Crystals of space group I-4: lattice parameter c, band gap and volume per atom

Here we look at 8 crystals of space group I-4. The table shows their lattice parameter c, band gap and volume per atom. We calculated these values with r2SCAN-L, using VASP 6.6.1. Calculations like these cannot tell us whether every one of these crystals can be made. Some of them exist only on paper.

\begin{tabular}{lrrr}
\hline
crystal & c (Å) & band gap (eV) & volume per atom (Å³) \\
\hline
ZnAlCdAgS4 & 10.67 & 1.858 & 21.829 \\
AlAu2BSe4 & 10.36 & 0.501 & 21.850 \\
AlAg2BSe4 & 10.08 & 1.578 & 22.037 \\
Na2AlBSe4 & 8.76 & 3.121 & 22.803 \\
MgZnGe2As4 & 11.28 & 0.588 & 23.765 \\
InAgGeSe4 & 10.99 & 1.171 & 26.904 \\
AlGaCu2Te4 & 12.02 & 0.871 & 27.485 \\
CdCuAgGeTe4 & 12.25 & 0.000 & 30.771 \\
\hline
\end{tabular}

Now compare the lattice parameter c with the volume per atom. Crystals with a larger lattice parameter c mostly have a larger volume per atom as well. This is a tendency, not a strict rule. Here is one exception. The lattice parameter c of ZnAlCdAgS4 is 10.67 Å, and that of Na2AlBSe4 is 8.76 Å. So ZnAlCdAgS4 has the larger lattice parameter c. But the volume per atom of ZnAlCdAgS4 is smaller: 21.829 Å³, compared with 22.803 Å³ for Na2AlBSe4. Let us start with the volume per atom. CdCuAgGeTe4 has the largest volume per atom in the table, at 30.771 Å³. ZnAlCdAgS4 has the smallest, at 21.829 Å³. The table contains 3 crystals that contain germanium. For these, the mean volume per atom comes to 27.147 Å³. For all others it comes to 23.201 Å³.